Defect formation energy, maximum atomic spin moment and gap between filled and empty levels of point defects in crystals that contain nitrogen

Calculated defect formation energy, maximum atomic spin moment and gap between filled and empty levels of 6 point defects in crystals that contain nitrogen. Method PBEsol, program Quantum ESPRESSO.

```
crystal     crystal structure                                      defect  defect formation energy (eV)  max. spin moment of an atom (μB)  gap between filled and empty levels (eV)
ZnCdC4S4N4                I-4           N-on-S antisite, cell of 28 atoms                         1.949                              0.21                                       0.3
Na2LiN3O6                Imm2                Na vacancy, cell of 23 atoms                         3.623                              0.14                                       0.2
Al3GaB2N6                  Cm   B vacancy (site 2 of 2), cell of 35 atoms                         7.059                              0.25                                       0.0
ScAl6GaN8                C2/m  Al vacancy (site 2 of 3), cell of 47 atoms                         7.596                              0.16                                       0.0
Si3Ge3N8                  P-6                Ge vacancy, cell of 41 atoms                         9.361                              0.62                                       0.1
Y2GaN3                   P3m1   Y vacancy (site 1 of 4), cell of 35 atoms                         9.918                              0.55                                       0.0
```

Mean gap between filled and empty levels: 0.0 eV for the 3 crystals that contain gallium, 0.2 eV for the rest. Where gap between filled and empty levels is larger, defect formation energy is mostly lower. For the Ge vacancy in Si3Ge3N8 the gap between filled and empty levels is larger than for the B vacancy in Al3GaB2N6 (0.1 eV, 0.0 eV), but the defect formation energy is higher (9.361 eV, 7.059 eV). The energies given are for neutral defects, where atoms are exchanged with the pure elements.